Here 10 films that contain oxygen appear with their net spin moment per atom and work function, each computed with PBE using VASP.

```
crystal         crystal structure                     film  net moment per atom (μB)  work function (eV)
TiTaO4(100)                 I-4m2                    7.9 Å                       0.1               3.607
IrSnO4(100)                  Cmmm                    6.6 Å                       0.1               6.150
CeRuPO(100)                P4/nmm                    6.0 Å                       0.1               3.697
TiVO4(100)                P-42_1m                    9.2 Å                       0.2               5.654
CaCoCu4O6(100)                  –   8 Å, Ca at the surface                       0.2               4.053
Ce2BiO2(101)               I4/mmm                    7.7 Å                       0.2               2.254
VO2(100)                 P4_2/mnm                   13.7 Å                       0.3               5.804
Mn3Cu2O5(001)                   –  11 Å, Cu at the surface                       1.3               4.466
FeO(101)                 P4_2/mmc                    9.9 Å                       1.5               5.041
MnFeO2(001)              I4_1/amd                    6.7 Å                       2.1               3.351
```

Knowing the work function tells us little about the net spin moment per atom here.